**Results for crystals of two elements: Young's modulus, bulk modulus, minimum optical phonon frequency and maximum zone-centre phonon frequency without LO shift**

The table lists Young's modulus, bulk modulus, minimum optical phonon frequency and maximum zone-centre phonon frequency without LO shift for 10 crystals of two elements. We compute all values with PET-OMat-S in UPET 0.3.1.

| crystal | Young's modulus (GPa) | bulk modulus (GPa) | min. optical phonon at Γ (cm⁻¹) | max. phonon at Γ, no LO shift (cm⁻¹) |
|---|---|---|---|---|
| Si3Pb2 (C2/m) | 63 | 49.4 | 33.46 | 446.4 |
| Al7Ag (P-6m2) | 30 | 76.7 | 12.60 | 303.7 |
| Al5Ag3 (Amm2) | 67 | 79.5 | 64.78 | 300.4 |
| Hf7V (P-6m2) | 124 | 106.1 | 30.61 | 221.3 |
| NbMn (Cmmm) | 176 | 154.9 | 195.31 | 258.2 |
| Hf3Ni4 (R-3) | 117 | 157.1 | 56.77 | 206.8 |
| Cu4Pt (R-3m) | 164 | 160.3 | 54.45 | 246.4 |
| Co5Ir3 (Cmm2) | 286 | 165.6 | 84.90 | 230.0 |
| Co5Cu3 (P-6m2) | 191 | 167.0 | 50.01 | 265.8 |
| TiNi3 (Cu3Au type) | 239 | 193.8 | 199.60 | 270.8 |

Among these crystals, TiNi3 shows the highest minimum optical phonon frequency (199.60 cm⁻¹), while Al7Ag shows the lowest (12.60 cm⁻¹). The table shows the minimum optical phonon frequency mostly following the Young's modulus: higher Young's modulus, higher minimum optical phonon frequency. Co5Cu3 and Al5Ag3 do not fit the tendency. With the higher Young's modulus (191 GPa against 67 GPa), Co5Cu3 still has the lower minimum optical phonon frequency (50.01 cm⁻¹ against 64.78 cm⁻¹).